**Crystals of space group P6_3/mmc that contain nitrogen, lattice parameter a, formation energy, density and density of states near the Fermi level**

Here are lattice parameter a, formation energy, density and density of states near the Fermi level for 9 crystals of space group P6_3/mmc that contain nitrogen. All values come from LDA calculations run in GPAW.

```json
[
  {"crystal": "CrN", "a (Å)": 2.63, "formation energy (eV/atom)": -0.9468, "density (g/cm³)": 7.2, "DOS within 0.2 eV of the Fermi level (states/eV per atom)": 0.7},
  {"crystal": "TiMoN2", "a (Å)": 2.81, "formation energy (eV/atom)": -1.4136, "density (g/cm³)": 7.6, "DOS within 0.2 eV of the Fermi level (states/eV per atom)": 0.4},
  {"crystal": "NbMoN2", "a (Å)": 2.84, "formation energy (eV/atom)": -1.1654, "density (g/cm³)": 9.1, "DOS within 0.2 eV of the Fermi level (states/eV per atom)": 0.3},
  {"crystal": "MoN", "a (Å)": 2.81, "formation energy (eV/atom)": -0.8460, "density (g/cm³)": 9.5, "DOS within 0.2 eV of the Fermi level (states/eV per atom)": 0.4},
  {"crystal": "ScTaN2", "a (Å)": 3.02, "formation energy (eV/atom)": -2.0956, "density (g/cm³)": 10.3, "DOS within 0.2 eV of the Fermi level (states/eV per atom)": 0.0},
  {"crystal": "YTaN2", "a (Å)": 3.13, "formation energy (eV/atom)": -1.8833, "density (g/cm³)": 10.7, "DOS within 0.2 eV of the Fermi level (states/eV per atom)": 0.0},
  {"crystal": "WMoN2", "a (Å)": 2.81, "formation energy (eV/atom)": -0.7180, "density (g/cm³)": 13.2, "DOS within 0.2 eV of the Fermi level (states/eV per atom)": 0.3},
  {"crystal": "LuTaN2", "a (Å)": 3.09, "formation energy (eV/atom)": -1.9310, "density (g/cm³)": 14.4, "DOS within 0.2 eV of the Fermi level (states/eV per atom)": 0.0},
  {"crystal": "WN", "a (Å)": 2.81, "formation energy (eV/atom)": -0.6488, "density (g/cm³)": 16.9, "DOS within 0.2 eV of the Fermi level (states/eV per atom)": 0.3}
]
```

In most cases the crystal with the higher density has the lower density of states near the Fermi level. Compare WN with ScTaN2: density is 16.9 g/cm³ and 10.3 g/cm³, density of states near the Fermi level is 0.3 states/eV per atom and 0.0 states/eV per atom. So WN has the higher density but the higher density of states near the Fermi level. The density runs from 7.2 g/cm³ for CrN up to 16.9 g/cm³ for WN. Swapping one element for the next one down its group raises the density each time: CrN 7.2 g/cm³, MoN 9.5 g/cm³, WN 16.9 g/cm³.